This table holds calculated values of the electron affinity, ionisation energy and minimum direct gap for 15 films with (110) faces, obtained with HSE06@PBE in GPAW. Before these calculations, the crystal structures are relaxed with r2SCAN.

```
crystal       crystal structure             film  electron affinity (eV)  ionisation energy (eV)  minimum direct gap (eV)
CsKF2(110)               P4/mmm           11.4 Å                     0.6                     6.9                     6.25
SrF2(110)              fluorite           12.2 Å                     0.8                     8.3                     7.47
C(110)                  diamond  8.8 Å, H-capped                     0.8                     3.7                     2.84
Cs2IBr(110)              P4/mmm            6.2 Å                     1.3                     5.9                     4.61
NaNO2(110)                 Imm2            6.1 Å                     2.3                     7.1                     4.73
SrCaTe2(110)             P4/mmm           16.2 Å                     2.4                     5.0                     2.62
Na2Se(110)         antifluorite           19.3 Å                     2.4                     5.3                     2.92
SiGe(110)           zinc blende  9.9 Å, H-capped                     3.1                     4.9                     1.74
BeSe(110)           zinc blende           20.1 Å                     3.2                     6.4                     3.65
SrMgSe2(110)             P4/mmm            8.9 Å                     3.3                     5.1                     1.80
ZnS(110)            zinc blende           11.6 Å                     3.3                     6.9                     3.53
LiInO2(110)            I4_1/amd            9.2 Å                     3.6                     6.6                     3.05
ZnO(110)               P4_2/mnm            9.8 Å                     4.5                     7.3                     2.82
GaP(110)            zinc blende            5.8 Å                     4.8                     5.9                     1.55
AlAs(110)           zinc blende            6.1 Å                     4.8                     5.8                     1.24
```

On the whole, the minimum direct gap falls as the electron affinity rises, with some exceptions. Compared with C(110), BeSe(110) has a larger electron affinity, 3.2 eV against 0.8 eV, but a minimum direct gap that is larger, 3.65 eV against 2.84 eV. SrF2(110) has the largest minimum direct gap in the table, 7.47 eV, and AlAs(110) has the smallest, 1.24 eV.